# Minimum direct gaps of crystals of three elements

The table below gives the minimum direct gaps of 11 crystals of three elements, calculated with LDA in GPAW with local orbitals. These calculations start from structures that had already been relaxed with PBE+D3(BJ). The mean atomic mass comes from the formula of each crystal rather than from the calculations.

| crystal | minimum direct gap (eV) | mean atomic mass (u) |
|---|---|---|
| Hf2TiS6 (C2/m) | 0.218 | 66.4 |
| In4Se3S (P3m1) | 0.243 | 91.0 |
| Sb2Te2S (R3m) | 0.486 | 106.2 |
| In2SbI (P6_3mc) | 0.840 | 119.6 |
| WSeS (P-6m2) | 0.983 | 98.3 |
| Sn3SeS5 (P3m1) | 0.995 | 66.2 |
| HfTiI8 (P2) | 1.044 | 124.2 |
| W4Se7S (P3m1) | 1.097 | 110.0 |
| W2Se3S (P3m1) | 1.302 | 106.1 |
| WMoSe4 (P-6m2) | 1.304 | 99.3 |
| PtSnS4 (P3m1) | 1.347 | 73.7 |

Across these entries, the mean atomic mass and the minimum direct gap vary without an evident pattern between them. Compare Sb2Te2S (mean atomic mass 106.2 u, minimum direct gap 0.486 eV) with W2Se3S (mean atomic mass 106.1 u, minimum direct gap 1.302 eV): the first property is nearly equal, the second is not. The 4 crystals that contain tungsten have a mean minimum direct gap of 1.171 eV, while the others have a mean of 0.739 eV.